## Table of volume per atom and density for crystals of space group P6_3/mcm

For 12 crystals of space group P6_3/mcm, the table gives the volume per atom and density as calculated with PBE in the unnamed plane-wave code. The formula gives the mean atomic mass, so no calculation enters it.

```
crystal    mean atomic mass (u)  volume per atom (Å³)  density (g/cm³)
TaW2Ge3                   127.8                  16.3             13.0
Cd3O                       88.3                  19.0              7.7
TiTl2Te3                  139.9                  32.6              7.1
CdSn2O3                    66.3                  15.9              6.9
TaP3                       68.5                  16.8              6.8
Ti3Al3Cu2                  44.0                  15.2              4.8
Ti3H2                      29.1                  11.0              4.4
Mg3Cd2Te3                  85.1                  32.1              4.4
Si3F                       25.8                  14.0              3.1
GaH3                       18.2                  11.9              2.5
C                          12.0                  11.1              1.8
Mg3H                       18.5                  17.3              1.8
```

For the 3 crystals that contain hydrogen, the mean density is 2.9 g/cm³. For all others it is 6.2 g/cm³. As a rule, where the density is higher, the mean atomic mass is higher too. Compare CdSn2O3 with Mg3Cd2Te3: CdSn2O3 has the higher density, 6.9 g/cm³ against 4.4 g/cm³, while its mean atomic mass of 66.3 u is lower than the 85.1 u of Mg3Cd2Te3. Although Mg3Cd2Te3 has the heavier atoms, it has the lower density. Its volume per atom of 32.1 Å³, against 15.9 Å³ for CdSn2O3, more than makes up for the extra mass.